# Table of electron affinity and mean nearest-neighbour distance: films with (110) faces

The following 11 films with (110) faces were calculated with LDA in GPAW, and the table reports their electron affinity and mean nearest-neighbour distance.

```
crystal       crystal structure                    film  electron affinity (eV)  mean nearest-neighbour distance (Å)
LiCl(110)             rock salt                   9.0 Å                   1.792                                2.403
Na2S(110)          antifluorite                  11.3 Å                   2.632                                2.719
K2Se3(110)               Cmc2_1                  12.0 Å                   3.545                                2.709
GaCuSe2(110)              I-42d                   3.9 Å                   3.925                                2.324
AlAs(110)           zinc blende                   4.0 Å                   3.970                                2.377
Ga2AsP(110)                   –  8 Å, As at the surface                   4.295                                2.348
InAlN2(110)               I-42d                   9.9 Å                   4.504                                1.906
BeSe(110)           zinc blende                   5.4 Å                   4.599                                2.153
CdF2(110)              fluorite                   9.4 Å                   4.739                                2.252
B5P3N2(110)                   –   8 Å, N at the surface                   4.855                                1.729
AlP(110)            zinc blende                   9.6 Å                   4.938                                2.328
```

The electron affinities and mean nearest-neighbour distances broadly run against each other: where the electron affinity is larger, the mean nearest-neighbour distance is mostly smaller. AlP(110) and InAlN2(110) run counter to this tendency. AlP(110) has the larger electron affinity of the two, 4.938 eV against 4.504 eV, but a larger mean nearest-neighbour distance, 2.328 Å against 1.906 Å. B5P3N2(110) and AlP(110) have nearly the same electron affinity (4.855 eV and 4.938 eV) but clearly different mean nearest-neighbour distances (1.729 Å and 2.328 Å).